This table gives change in volume per atom and density of states near the Fermi level for 11 point defects in crystals that contain sulfur. The values are not measured. They were calculated with r2SCAN, using VASP.

\begin{tabular}{lrrrr}
\hline
crystal & crystal structure & defect & change in volume (\%) & DOS within 0.4 eV of the Fermi level (states/eV per atom) \\
\hline
Hf2S & P6\_3/mmc & Nb-doped, cell of 24 atoms & -0.839 & 0.50 \\
ReMoTe2S2 & Imm2 & 12.5\% As & -0.934 & 0.34 \\
AlMo4S8 & F-43m & Sb-doped, cell of 26 atoms & 1.169 & 0.37 \\
Co2NiS4 & spinel & Fe-doped, cell of 28 atoms & -0.093 & 0.57 \\
YS & rock salt & 12.5\% Se & 2.019 & 0.42 \\
Sc2SnS4 & P4/mmm & 25\% N & -8.026 & 0.11 \\
Ti2SeS & Imm2 & 25\% Te & 3.423 & 0.33 \\
In3Bi3S8 & R-3m & Zn-doped, cell of 28 atoms & -2.298 & 0.20 \\
Co9S8 & Fm-3m & Ni-doped, cell of 34 atoms & 1.048 & 0.45 \\
Cu3SbS4 & I-42m & 16.7\% Zn & 2.732 & 0.31 \\
Nb2CS & P6\_3/mmc & Se-doped, cell of 32 atoms & 0.891 & 0.43 \\
\hline
\end{tabular}

Among these crystals, the change in volume per atom ranges from -8.026 % for Sc2SnS4 with 25% N to 3.423 % for Ti2SeS with 25% Te. In this table, the change in volume per atom and the density of states near the Fermi level show no clear relation.